Below, the table shows the density and mean nearest-neighbour distance of 15 crystals of space group Cmmm, as we calculate them with PET-OMAD-S in UPET. We obtain the mean atomic mass from the formula, not from the calculations.

```
crystal     density (g/cm³)  mean atomic mass (u)  mean nearest-neighbour distance (Å)
HfSi2SnO8             6.646                  40.1                               1.8410
NbSO                  5.139                  47.0                               2.1736
Sr3ZrSn2O9            5.988                  49.0                               2.1910
W3H8                 10.386                  50.9                               1.7612
W2MoS3O6              4.994                  54.7                               2.0069
Ti3NbCo12             8.832                  59.0                               2.4848
HfNb5N6               9.411                  60.6                               2.1653
LiTa2AgS6             5.645                  66.9                               2.4693
SrZn4Cu               6.624                  68.8                               2.6461
ZrSnSe4               5.498                  87.6                               2.6387
TeSe3                 6.357                  91.1                               2.8664
In3Ni2Pd              8.791                  94.7                               2.6477
Ge3SnTe4              6.542                 105.9                               2.9592
Pb3SeS2               7.942                 127.4                               2.9627
W5Mo                 17.953                 169.2                               2.7258
```

Of all the crystals here, Pb3SeS2 shows the largest mean nearest-neighbour distance, at 2.9627 Å, while W3H8 shows the smallest mean nearest-neighbour distance, at 1.7612 Å. The mean nearest-neighbour distance and the mean atomic mass mostly rise together: a larger mean nearest-neighbour distance usually comes with a higher mean atomic mass. NbSO does not follow this trend. Its mean nearest-neighbour distance is larger than that of W3H8 (2.1736 Å against 1.7612 Å), but its mean atomic mass is lower (47.0 u against 50.9 u).